### Computed transverse speed of sound, shear modulus and formation energy of selected crystals of space group P3m1

The following entries cover 9 crystals of space group P3m1. Their transverse speed of sound, shear modulus and formation energy are calculated values, obtained with PBEsol in GPAW.

```
crystal     transverse speed of sound (km/s)  shear modulus (GPa)  formation energy (eV/atom)
Cd2HgTe3                               1.469                   14                     -0.3069
Cd2HgSe3                               1.527                   15                     -0.4519
CsRbZrF6                               1.610                   11                     -3.4280
Mg2Hg2SeS3                             1.707                   15                     -0.7945
MgZn2HgS4                              2.164                   22                     -0.7960
InAlSb2                                2.219                   25                     -0.0858
Zn3CdO4                                2.255                   31                     -1.3179
LaYO3                                  2.521                   40                     -3.5170
TiAl2Pt                                2.594                   53                     -0.4230
```

No crystal in the table exceeds the transverse speed of sound of TiAl2Pt, which is 2.594 km/s, and none falls below that of Cd2HgTe3, which is 1.469 km/s. As a rule, though not without exceptions, the crystals whose shear modulus is higher also have the higher transverse speed of sound. The tendency does not hold for Cd2HgTe3 and CsRbZrF6. With a shear modulus of 14 GPa, Cd2HgTe3 exceeds CsRbZrF6 (11 GPa), while its transverse speed of sound of 1.469 km/s is lower than the 1.610 km/s of CsRbZrF6. Among the entries, 4 crystals contain mercury. Their mean transverse speed of sound is 1.717 km/s, while that of the others is 2.240 km/s.